Formation energy and refractive index across crystals of two elements

For 6 crystals of two elements, the formation energy and refractive index given here were computed with PBE, using VASP.

| crystal | structure | formation energy (eV/atom) | long-wavelength refractive index |
|---|---|---|---|
| InF3 | ReO3 type | -2.4918 | 1.5 |
| CsCl | rock salt | -1.9988 | 1.5 |
| MgO | P6_3mc | -2.6356 | 1.7 |
| SnO2 | P3_221 | -1.3278 | 1.9 |
| BAs | wurtzite | -0.0085 | 3.1 |
| TiO2 | fluorite | -2.7713 | 3.2 |

Across these crystals, knowing the refractive index says little about the formation energy. No crystal here exceeds BAs in formation energy, and none falls below TiO2, whose value of -2.7713 eV/atom compares with -0.0085 eV/atom for BAs.